## Density of states near the Fermi level and density of states at the Fermi level for crystals that contain selenium

The table lists density of states near the Fermi level and density of states at the Fermi level for 6 crystals that contain selenium, calculated with LDA in VASP. Before these calculations, all structures had been relaxed with PBE+D3(BJ). Mean atomic mass is fixed by the formula and is not a calculated quantity.

| crystal | structure | DOS within 0.2 eV of the Fermi level (states/eV per atom) | DOS at the Fermi level (states/eV per atom) | mean atomic mass (u) |
|---|---|---|---|---|
| ReMoSe2S2 | P-6m2 | 0.550 | 0.733 | 84 |
| VBiSe4 | P-6m2 | 0.700 | 0.726 | 96 |
| TaSnSe4 | P2/m | 0.436 | 0.500 | 103 |
| NbMoSe2S2 | P-6m2 | 0.487 | 0.472 | 68 |
| TaMoSe2S2 | P-6m2 | 0.465 | 0.460 | 83 |
| TiSnSe4 | P2/m | 0.312 | 0.302 | 80 |

The table shows a tendency toward a higher density of states near the Fermi level in crystals with a higher density of states at the Fermi level. ReMoSe2S2 and VBiSe4 depart from this. The density of states at the Fermi level of ReMoSe2S2 is higher (0.733 states/eV per atom against 0.726 states/eV per atom), but its density of states near the Fermi level is lower (0.550 states/eV per atom against 0.700 states/eV per atom).

Not all of these crystals are known to be makeable. Calculations of this kind cannot show this, and some exist only on paper.